### Computed minimum direct gap, ionisation energy and surface energy of selected films with (100) faces

The table lists the minimum direct gap, ionisation energy and surface energy of 8 films with (100) faces, calculated with PBEsol in GPAW.

| crystal | crystal structure | film | minimum direct gap (eV) | ionisation energy (eV) | surface energy (J/m²) |
|---|---|---|---|---|---|
| RbGeCl3(100) | P2_1/m | 16.4 Å | 3.68 | 5.8 | 0.1 |
| CuAgS(100) | Cmcm | 7.8 Å | 1.56 | 5.5 | 0.3 |
| SrCu2SiS4(100) | I-42m | 9.2 Å | 1.35 | 4.9 | 0.4 |
| Si3GeC2(100) | Imm2 | 6.4 Å | 0.56 | 5.1 | 1.6 |
| Zn2GeSn2O8(100) | C2/m | 5.2 Å | 2.29 | 7.2 | 0.3 |
| ZrO2(100) | P4_2/nmc | 5.4 Å | 2.59 | 4.7 | 1.8 |
| ZrHfSe4(100) | I-4m2 | 7.9 Å | 0.70 | 5.4 | 0.4 |
| NaZnSb(100) | P4/nmm | 8.8 Å | 0.21 | 3.4 | 0.4 |

ZrO2(100) has the highest surface energy of all entries, 1.8 J/m², while RbGeCl3(100) has the lowest surface energy, 0.1 J/m². Crystals with a higher ionisation energy tend to have a lower surface energy, although not without exception. An exception is Si3GeC2(100): its ionisation energy is higher than that of NaZnSb(100) (5.1 eV against 3.4 eV), yet its surface energy is higher (1.6 J/m² against 0.4 J/m²).